The following table contains the surface energy, mean nearest-neighbour distance and work function of 20 films with (0001) faces. These values were obtained by calculation with PBEsol, run in VASP 6.6.1.

```
crystal,crystal structure,film,surface energy (J/m²),mean nearest-neighbour distance (Å),work function (eV)
VSi2(0001),P6_422,8.4 Å,2.4,2.4631,4.191
TaSiGe(0001),P3_212,6.6 Å,2.3,2.6167,4.298
CoIr2(0001),CdI2 type,6.4 Å,2.2,2.5370,5.574
Ni(0001),hcp,4.0 Å,2.2,2.4052,5.192
CrSi2(0001),P6_222,12.6 Å,2.2,2.3962,4.290
PtIr3(0001),P6_3/mmc,4.5 Å,2.2,2.6509,5.568
Zr2Ta3(0001),R-3m,9.8 Å,2.0,2.7161,3.126
NiSi2(0001),CdI2 type,5.3 Å,1.9,2.4236,5.202
Zr3Hf(0001),P6_3/mmc,7.6 Å,1.8,3.0531,4.361
Zr(0001),hcp,12.8 Å,1.7,3.0500,4.306
Cu(0001),P6_3/mmc,4.1 Å,1.6,2.5061,4.849
Pd(0001),hcp,6.8 Å,1.6,2.7194,5.456
LuAl3(0001),P6_3/mmc,9.2 Å,1.4,2.8255,4.073
Al3Cu2(0001),P-3m1,5.0 Å,1.3,2.4949,4.379
In3Ni2(0001),P-3m1,15.9 Å,1.2,2.6232,4.272
Mg3Au(0001),P6_3/mmc,12.7 Å,1.0,2.7377,3.379
TlMo3Te3(0001),P6_3/m,6.8 Å,0.9,2.7613,4.324
Te(0001),P3_121,7.9 Å,0.7,2.9523,4.959
Mg(0001),hcp,15.4 Å,0.6,3.1753,3.710
Sb(0001),R-3m,7.4 Å,0.3,2.9219,4.344
```

No crystal in the table exceeded CoIr2(0001) in work function (5.574 eV), and none fell below Zr2Ta3(0001) (3.126 eV). Within this table, the mean nearest-neighbour distance showed no consistent dependence on the work function.

With almost the same work function (4.290 eV against 4.361 eV), CrSi2(0001) and Zr3Hf(0001) still differed markedly in mean nearest-neighbour distance (2.3962 Å against 3.0531 Å). For the 3 crystals in the table that contain zirconium, the work function averaged 3.931 eV. The remaining crystals averaged 4.592 eV.